Calculations with PBE, run in VASP 6.6.1, gave the density and volume per atom of 13 crystals of space group Pm-3m that contain hydrogen, which are listed in the table. Unlike the other columns, the mean atomic mass did not come from the calculations. It followed directly from the formula.

<table>
<tr><th>crystal</th><th>density (g/cm³)</th><th>mean atomic mass (u)</th><th>volume per atom (Å³)</th></tr>
<tr><td>La4H</td><td>4.3</td><td>111</td><td>42.7</td></tr>
<tr><td>Cs4H</td><td>2.3</td><td>107</td><td>75.5</td></tr>
<tr><td>Hf4H3</td><td>8.9</td><td>102</td><td>19.1</td></tr>
<tr><td>Sn4H</td><td>6.9</td><td>95</td><td>23.0</td></tr>
<tr><td>Zr4H</td><td>6.5</td><td>73</td><td>18.8</td></tr>
<tr><td>AlMo3H</td><td>5.5</td><td>63</td><td>19.1</td></tr>
<tr><td>Na3TeH</td><td>3.0</td><td>40</td><td>21.6</td></tr>
<tr><td>Ti3H2</td><td>4.0</td><td>29</td><td>12.1</td></tr>
<tr><td>TiH3Br</td><td>4.1</td><td>26</td><td>10.6</td></tr>
<tr><td>Na4H</td><td>1.2</td><td>19</td><td>26.6</td></tr>
<tr><td>Mg3H2</td><td>1.5</td><td>15</td><td>16.3</td></tr>
<tr><td>MoH6</td><td>5.0</td><td>15</td><td>4.9</td></tr>
<tr><td>AlH7</td><td>0.5</td><td>4</td><td>13.2</td></tr>
</table>

On the whole, the mean atomic mass was higher where the volume per atom was larger, although the tendency was not strict. Na4H did not follow this tendency. Its volume per atom was larger than that of Zr4H (26.6 Å³ against 18.8 Å³), yet its mean atomic mass was lower, at 19 u against 73 u. The largest volume per atom in the table was found for Cs4H (75.5 Å³), the smallest volume per atom for MoH6 (4.9 Å³).